# Crystals that contain oxygen: calculated mean nearest-neighbour distance, effective electron mass and band gap

The table below lists the mean nearest-neighbour distance, effective electron mass and band gap of 12 crystals that contain oxygen, which I calculated with HSE06 in VASP.

| crystal | mean nearest-neighbour distance (Å) | electron mass (mₑ) | band gap (eV) |
|---|---|---|---|
| AlCdNO (Pmc2_1) | 1.92 | 0.3 | 1.946 |
| WO3 (P6/mmm) | 1.90 | 0.3 | 1.712 |
| ZnAlNO (Pmc2_1) | 1.87 | 0.3 | 3.428 |
| MgCdO2 (R3m) | 2.02 | 0.3 | 2.180 |
| TiZnO3 (I4/mcm) | 1.97 | 0.3 | 3.141 |
| HfZnO3 (R-3) | 2.03 | 0.4 | 5.734 |
| LaCuO2 (P6_3/mmc) | 1.97 | 0.8 | 3.929 |
| Al3InO4 (Amm2) | 1.93 | 0.9 | 3.099 |
| Sr2LiAuO4 (P4/mmm) | 2.17 | 0.9 | 3.042 |
| La2MgHfO6 (R-3) | 2.12 | 1.5 | 6.383 |
| TiSiO4 (P6_3mc) | 1.65 | 2.7 | 5.928 |
| Ti2SiGeO8 (I-4m2) | 1.72 | 3.0 | 4.417 |

There was a general tendency for a larger effective electron mass to go with a larger band gap. Sr2LiAuO4 and ZnAlNO did not fit this. The effective electron mass of Sr2LiAuO4 was larger (0.9 mₑ against 0.3 mₑ), but its band gap was smaller, 3.042 eV against 3.428 eV. The comparison of Al3InO4 with HfZnO3 was one more case that did not follow the trend. The effective electron mass was larger for Al3InO4, at 0.9 mₑ compared with 0.4 mₑ for HfZnO3, yet the band gap of Al3InO4 was smaller, at 3.099 eV compared with 5.734 eV. The smallest band gap belonged to WO3 (1.712 eV) and the largest band gap to La2MgHfO6 (6.383 eV).